Using MACE and the MACE-MPA-0 method, we computed the formation energy and maximum zone-centre phonon frequency without LO shift for 9 crystals that contain antimony, and the table gathers them in one place.

| crystal | formation energy (eV/atom) | max. phonon at Γ, no LO shift (cm⁻¹) |
|---|---|---|
| NaSbO3 (Cmcm) | −1.71 | 774.6 |
| TaSbP2O10 (P4mm) | −1.65 | 1147.3 |
| Zr2AlRh4Sb (R-3m) | −0.82 | 338.2 |
| Na3Sb (Fm-3m) | −0.41 | 162.2 |
| CaCoNiSb2 (I-4m2) | −0.37 | 206.9 |
| AlInSbP (Pmm2) | −0.23 | 360.1 |
| Ga3BiSbP (Cm) | −0.16 | 328.4 |
| AuPdSn4Sb4 (C222) | −0.09 | 117.6 |
| CuSb4 (Ccce) | 0.14 | 125.4 |

No crystal here exceeds TaSbP2O10 in maximum zone-centre phonon frequency without LO shift, which reaches 1147.3 cm⁻¹, and none falls below AuPdSn4Sb4, at 117.6 cm⁻¹. On the whole, the maximum zone-centre phonon frequency without LO shift and the formation energy move in opposite directions: where the maximum zone-centre phonon frequency without LO shift is higher, the formation energy is usually lower.

The tendency does not hold everywhere. Compared with Na3Sb, AlInSbP has a higher maximum zone-centre phonon frequency without LO shift (360.1 cm⁻¹ against 162.2 cm⁻¹) but a higher formation energy (−0.23 eV/atom against −0.41 eV/atom). If we separate the 3 crystals that contain phosphorus from the rest, the mean maximum zone-centre phonon frequency without LO shift comes to 611.9 cm⁻¹ for that group and 287.5 cm⁻¹ for the others.